## Maximum atomic spin moments of crystals that contain oxygen from calculation

The table below lists the maximum atomic spin moments of 6 crystals that contain oxygen, calculated at the v2-sregTM level with VASP 6.6.1. The geometries were taken from earlier relaxations performed with r2SCAN. The column of mean atomic masses is derived from the formulas and is not a result of the calculations.

| crystal | max. spin moment of an atom (μB) | mean atomic mass (u) |
|---|---|---|
| LaMnO3 (R-3c) | 3.663 | 48.37 |
| VGaO3 (R3c) | 1.824 | 33.73 |
| Sr2TaFeO6 (P4/mmm) | 3.536 | 50.80 |
| La2MnGaO6 (R-3) | 3.587 | 49.85 |
| TiGaO3 (R3c) | 0.862 | 33.12 |
| VO2 (rutile) | 1.057 | 27.65 |

The largest maximum atomic spin moment in the table is found for LaMnO3, at 3.663 μB, and the smallest for TiGaO3, at 0.862 μB. The maximum atomic spin moment and the mean atomic mass tend to increase together, so that crystals whose maximum atomic spin moment is larger mostly show a higher mean atomic mass. For LaMnO3 and Sr2TaFeO6 the tendency does not hold. With 3.663 μB, the maximum atomic spin moment of LaMnO3 is larger than the 3.536 μB of Sr2TaFeO6, yet its mean atomic mass, 48.37 u, is lower than 50.80 u.